### Survey of density, lattice parameter b, volume per atom and minimum direct gap in crystals of space group P2/m that contain sulfur

This table collects the density, lattice parameter b, volume per atom and minimum direct gap of 11 crystals of space group P2/m that contain sulfur. The values come from PBE+D3(BJ) calculations carried out in the unnamed plane-wave code.

| crystal | density (g/cm³) | b (Å) | volume per atom (Å³) | minimum direct gap (eV) |
|---|---|---|---|---|
| TiPtS4 | 5.636 | 3.48 | 18.2 | 0.37 |
| ZrPtS4 | 5.817 | 3.61 | 19.7 | 0.82 |
| Al4Se3S3 | 3.701 | 3.56 | 19.8 | 0.73 |
| HfPtS4 | 6.999 | 3.59 | 19.8 | 0.91 |
| PtSnS4 | 6.096 | 3.63 | 20.1 | 1.10 |
| ZrHf2TiS8 | 4.989 | 3.56 | 20.9 | 0.49 |
| ZrPtSe2S2 | 6.606 | 3.69 | 21.3 | 0.59 |
| HfPtSe2S2 | 7.681 | 3.67 | 21.5 | 0.67 |
| ZrHfS4 | 5.068 | 3.62 | 21.7 | 0.90 |
| HfSeS | 6.956 | 3.66 | 23.0 | 0.64 |
| Sb2TeSeS | 5.909 | 4.06 | 27.1 | 0.44 |

Crystals with a larger volume per atom tend to have a larger lattice parameter b as well. Compare ZrHf2TiS8 and ZrPtS4. The volume per atom is larger for ZrHf2TiS8 (20.9 Å³) than for ZrPtS4 (19.7 Å³), while the lattice parameter b is smaller for ZrHf2TiS8 (3.56 Å) than for ZrPtS4 (3.61 Å).

Of all entries, Sb2TeSeS has the largest volume per atom, at 27.1 Å³. TiPtS4 has the smallest, at 18.2 Å³. The series TiPtS4 18.2 Å³, ZrPtS4 19.7 Å³, HfPtS4 19.8 Å³ shows a steady rise in volume per atom down the group. Averaged over the 5 crystals that contain selenium, the volume per atom is 22.5 Å³. The remaining crystals average 20.1 Å³.